This data set lists the volume per atom, Debye temperature and lattice parameter b of 6 crystals of space group Cmm2 that contain tungsten, all calculated with EAM in LAMMPS.

```json
[
  {"crystal": "Ta5W3", "volume per atom (Å³)": 17.08, "elastic Debye temperature (K)": 295.52, "b (Å)": 4.589},
  {"crystal": "TiTaW2", "volume per atom (Å³)": 16.76, "elastic Debye temperature (K)": 315.94, "b (Å)": 4.566},
  {"crystal": "TaAgW2", "volume per atom (Å³)": 17.02, "elastic Debye temperature (K)": 284.40, "b (Å)": 4.565},
  {"crystal": "Ta2W3Mo", "volume per atom (Å³)": 16.45, "elastic Debye temperature (K)": 337.39, "b (Å)": 4.530},
  {"crystal": "TaW2Mo", "volume per atom (Å³)": 16.25, "elastic Debye temperature (K)": 355.44, "b (Å)": 4.510},
  {"crystal": "W3Mo5", "volume per atom (Å³)": 15.75, "elastic Debye temperature (K)": 420.11, "b (Å)": 4.467}
]
```

The Debye temperature ranges from 284.40 K for TaAgW2 to 420.11 K for W3Mo5. In most cases, a crystal whose volume per atom is larger has a Debye temperature that is lower, although there are exceptions. Ta5W3 and TaAgW2 go against this tendency. The volume per atom of Ta5W3 (17.08 Å³) is larger than that of TaAgW2 (17.02 Å³), yet its Debye temperature (295.52 K) is higher than the Debye temperature of TaAgW2 (284.40 K). Averaged over the 3 crystals that contain molybdenum, the Debye temperature is 370.98 K. For the remaining crystals the mean is 298.62 K.